### Calculated maximum atomic spin moment and maximum gap near the Fermi level for point defects in crystals that contain oxygen

The table lists the maximum atomic spin moment and maximum gap near the Fermi level of 10 point defects in crystals that contain oxygen, calculated with PBE0 in the unnamed code. The geometries had been relaxed with a different method, r2SCAN, prior to these calculations.

| crystal | crystal structure | defect | max. spin moment of an atom (μB) | max. gap near the Fermi level (eV) |
|---|---|---|---|---|
| GaCuW2O8 | P2 | 12.5% N | 0.744 | 3.8 |
| Na2NiO2 | Immm | Cu-doped, cell of 35 atoms | 0.686 | 3.9 |
| Li6BrClO2 | P4/mmm | Mg-doped, cell of 30 atoms | 0.044 | 4.1 |
| ThGeO4 | I4_1/amd | La-doped, cell of 36 atoms | 0.132 | 5.4 |
| SiGeO4 | C2 | 12.5% Al | 0.314 | 4.9 |
| MgZn5O6 | Cm | 10% Fe | 3.281 | 1.6 |
| ScSbO4 | I-4 | Cd-doped, cell of 48 atoms | 0.193 | 4.1 |
| Li4Nb3Mn3Te2O16 | Cm | Li vacancy (site 2 of 4), cell of 27 atoms | 4.193 | 2.8 |
| MgSiO3 | R3c | Mg vacancy, cell of 39 atoms | 0.298 | 6.3 |
| Ba3MoO6 | C2/m | P-doped, cell of 30 atoms | 0.513 | 2.4 |

As a tendency, the maximum atomic spin moment was smaller for crystals with a larger maximum gap near the Fermi level. Against this tendency, the maximum atomic spin moment of the Mg vacancy in MgSiO3 (0.298 μB) was larger than that of Mg-doped Li6BrClO2 (0.044 μB), even though its maximum gap near the Fermi level was larger (6.3 eV against 4.1 eV). The largest maximum gap near the Fermi level was found for the Mg vacancy in MgSiO3, at 6.3 eV. The smallest maximum gap near the Fermi level belonged to MgZn5O6 with 10% Fe, at 1.6 eV.